**Ionisation energy, effective hole mass, band gap and effective electron mass calculated for sheets that contain oxygen**

Here we turn to 14 sheets that contain oxygen, whose ionisation energy, effective hole mass, band gap and effective electron mass were calculated with r2SCAN+D3(BJ). All calculations were made in VASP 6.6.1, and the table below sets out the results.

```
crystal           form  ionisation energy (eV)  hole mass (mₑ)  band gap (eV)  electron mass (mₑ)
Cu2SO4    single layer                     5.5             2.1            2.4                 0.9
MgCdH4O4      2 layers                     4.3             1.1            3.1                 0.5
ScHO2     single layer                     5.4             0.8            4.7                 0.8
SnO2      single layer                     8.7             3.4            3.4                 0.3
PbO       single layer                     5.0             1.5            3.2                 0.4
CaH2O2    single layer                     5.2             1.3            4.5                 0.8
PtO2          4 layers                     7.3             1.9            1.7                 0.9
ZrMo2O8       2 layers                     9.2             4.9            3.6                 0.6
SbPO4     single layer                     7.0             1.3            5.0                 2.2
MgMn2O8   single layer                     8.7             2.1            2.1                 5.2
MgH2O2        2 layers                     4.7             1.1            4.1                 0.8
Sn2O3         2 layers                     5.4             1.2            2.0                 0.5
LuBiS2O   single layer                     4.9             0.1            1.0                 0.1
CdMoTeO6      2 layers                     8.3             3.7            3.5                 1.1
```

The ionisation energy tends to follow the effective hole mass. Crystals whose effective hole mass is larger mostly show a higher ionisation energy, though not in every case. PbO is an exception: its effective hole mass is larger than that of ScHO2 (1.5 mₑ against 0.8 mₑ), yet its ionisation energy is lower, 5.0 eV against 5.4 eV.

The comparison of MgCdH4O4 with LuBiS2O likewise runs against the trend. The effective hole mass of MgCdH4O4 is larger (1.1 mₑ versus 0.1 mₑ), but its ionisation energy of 4.3 eV is lower than the 4.9 eV of LuBiS2O. The highest ionisation energy in the table belongs to ZrMo2O8 (9.2 eV), the lowest to MgCdH4O4 (4.3 eV).